# Shear modulus and bulk modulus computed for crystals that contain oxygen

This entry recorded the shear modulus and bulk modulus of 18 crystals that contain oxygen. All values were calculated at the SevenNet-0+D3(BJ) level with SevenNet.

```
crystal             shear modulus (GPa)  bulk modulus (GPa)
YTaO4 (P2_1)                         76                 159
Bi3AsO7 (P-1)                        40                  93
MgGeO3 (R32)                         91                 173
Sc2SiGeO7 (C2/m)                     56                 143
ZrAl2PbO6 (P4/mmm)                  104                 210
NaTi2BiO6 (Fm-3m)                    85                 183
LiGaO2 (Pna2_1)                      41                  89
Mg2ZnCd2HgO6 (Cm)                    24                 105
TaIn2SbO8 (Cm)                       33                  93
YScAl2O6 (P-3m1)                     87                 186
KNbO3 (R3m)                          30                 123
LaYAl2O6 (P-3m1)                     53                 162
AlInO3 (C2/m)                        61                 145
SrTaNO2 (P4mm)                       95                 166
BaTl2O2 (R-3m)                        7                  33
CdH2O2 (P-3m1)                       19                  48
MgZnSn2O6 (Pm)                       43                 156
MgIn4CdO8 (F-43m)                    42                 131
```

The shear modulus ranged from 7 GPa for BaTl2O2 to 104 GPa for ZrAl2PbO6. The table showed a tendency for crystals of higher bulk modulus to have a higher shear modulus. An exception was Mg2ZnCd2HgO6: its bulk modulus of 105 GPa was higher than the 89 GPa of LiGaO2, yet its shear modulus, 24 GPa, was lower than that of LiGaO2, 41 GPa. Another exception was found for NaTi2BiO6 and SrTaNO2. Although NaTi2BiO6 had the higher bulk modulus, at 183 GPa compared with 166 GPa for SrTaNO2, its shear modulus (85 GPa) was lower than that of SrTaNO2 (95 GPa). For the 3 crystals that contain cadmium, the mean shear modulus came to 28 GPa. The remaining crystals averaged 60 GPa.